Computed electron affinity, band gap and mean nearest-neighbour distance for films that contain tellurium

We calculated the electron affinity, band gap and mean nearest-neighbour distance of 6 films that contain tellurium. The method was HSE06. The calculations ran in VASP 6.6.1.

| crystal | crystal structure | film | electron affinity (eV) | band gap (eV) | mean nearest-neighbour distance (Å) |
|---|---|---|---|---|---|
| SrGeTeO6(11-20) | P312 | 5.1 Å | 3.202 | 3.9 | 1.87 |
| CdAg2SiTe4(100) | I-42m | 6.3 Å | 3.371 | 2.2 | 2.61 |
| ZnInAgTe3(010) | Cm | 8.9 Å | 3.588 | 2.0 | 2.68 |
| ZnAlSbTe(11-20) | R3m | 8.7 Å | 3.546 | 1.9 | 2.63 |
| Ge2TeSe(11-20) | R3m | 4.1 Å | 3.865 | 1.4 | 2.62 |
| Pb3TeSe2(110) | P2/m | 3.8 Å | 3.733 | 0.8 | 2.82 |

The largest mean nearest-neighbour distance in the table belongs to Pb3TeSe2(110), at 2.82 Å. The smallest belongs to SrGeTeO6(11-20), at 1.87 Å. As a rule, a larger mean nearest-neighbour distance goes with a smaller band gap in this table. An exception is ZnInAgTe3(010). Its mean nearest-neighbour distance of 2.68 Å is larger than the 2.62 Å of Ge2TeSe(11-20). Its band gap of 2.0 eV is larger than the 1.4 eV of Ge2TeSe(11-20).